Table of formation energy and mean nearest-neighbour distance for crystals of space group P2/m

The table lists the formation energy and mean nearest-neighbour distance of 15 crystals of space group P2/m, calculated with r2SCAN in VASP.

```
crystal     formation energy (eV/atom)  mean nearest-neighbour distance (Å)
LiGa2Ag                        -0.1603                                2.743
NiPdRu2Si8                     -0.2915                                2.379
LiMgGa2                        -0.2354                                2.770
MnGaTe2I                       -0.2961                                2.790
AlIn5N6                        -0.1159                                2.237
TaMoAs4                        -0.3936                                2.577
TiMo7                          -0.0724                                2.715
Al5Ni2Ru3                      -0.7799                                2.507
FeNiPdPt                       -0.1219                                2.619
SrZn2N2                        -0.2191                                2.094
Mg3Al5                          0.0296                                2.887
Pb3TeSe2                       -0.6050                                3.123
Sc3AlN4                        -1.9324                                2.166
Li3Al5                         -0.0867                                2.772
SiGeSn2                         0.1944                                2.571
```

No clear connection between the formation energy and the mean nearest-neighbour distance can be read from this table. The 3 crystals that contain nitrogen have a mean formation energy of -0.7558 eV/atom. For the others, the mean is -0.2349 eV/atom.